Silicon-doped crystals: distance to the site's neighbours, substitution energy and change in volume per atom

Listed here are 16 silicon-doped crystals with their distance to the site's neighbours, substitution energy and change in volume per atom. All values were calculated with PET-MAD-S 1.6 in UPET.

```
crystal      crystal structure                                                               defect  mean distance to neighbours (Å)  substitution energy (eV)  change in volume (%)
MgAgSb            half-Heusler                                           Si-doped, cell of 24 atoms                            2.622                     0.845                  -2.4
InAgSe2                  I-42d                                           Si-doped, cell of 40 atoms                            2.318                     0.992                  -1.5
PtSb2                     Pa-3                                           Si-doped, cell of 48 atoms                            2.572                     0.387                  -1.0
AlP                zinc blende                                           Si-doped, cell of 32 atoms                            2.284                     1.100                  -0.8
CdPd5As                 P4/mmm                                           Si-doped, cell of 28 atoms                            2.441                    -0.728                  -0.8
Ga5Pd                   I4/mcm                                           Si-doped, cell of 24 atoms                            2.428                     0.659                  -0.7
NbAl10W                   P312                                           Si-doped, cell of 36 atoms                            2.775                     0.415                  -0.6
Al2Pt             antifluorite                                           Si-doped, cell of 24 atoms                            2.520                     0.424                  -0.5
V3Ge                     Pm-3n                                           Si-doped, cell of 32 atoms                            2.613                    -0.533                  -0.5
AlGaO3                     R3c                                           Si-doped, cell of 40 atoms                            1.825                     2.064                  -0.5
AlOs2W                 Heusler                                           Si-doped, cell of 32 atoms                            2.616                     1.238                  -0.3
Al3InSb2AsP               Pmm2                                           Si-doped, cell of 32 atoms                            2.463                     1.566                   0.0
ScAlN2                    C2/m    Si-doped, +1% biaxial strain in the (001) plane, cell of 32 atoms                            2.050                     1.762                   0.5
WB4                       Immm  Si-doped, +1.5% biaxial strain in the (001) plane, cell of 40 atoms                            2.067                     1.276                   1.0
TiMoCN                    P3m1                                           Si-doped, cell of 32 atoms                            2.378                     2.063                   3.2
Hf3CN2                   P-3m1                                           Si-doped, cell of 24 atoms                            2.440                     3.903                   4.7
```

For substitution energy, the extremes are Si-doped Hf3CN2 with 3.903 eV and Si-doped CdPd5As with -0.728 eV. There is a tendency for the substitution energy to be higher where the change in volume per atom is larger. One case against the tendency: Si-doped V3Ge, with a larger change in volume per atom than Si-doped InAgSe2 (-0.5 % against -1.5 %), has a substitution energy of -0.533 eV, which is lower than the 0.992 eV of Si-doped InAgSe2. Si-doped Al2Pt and Si-doped AlP also depart from the tendency. The change in volume per atom of Si-doped Al2Pt is larger (-0.5 % versus -0.8 %), but its substitution energy of 0.424 eV is lower than the 1.100 eV of Si-doped AlP. A mean substitution energy of 2.576 eV holds for the 3 crystals that contain nitrogen, against 0.747 eV for all others.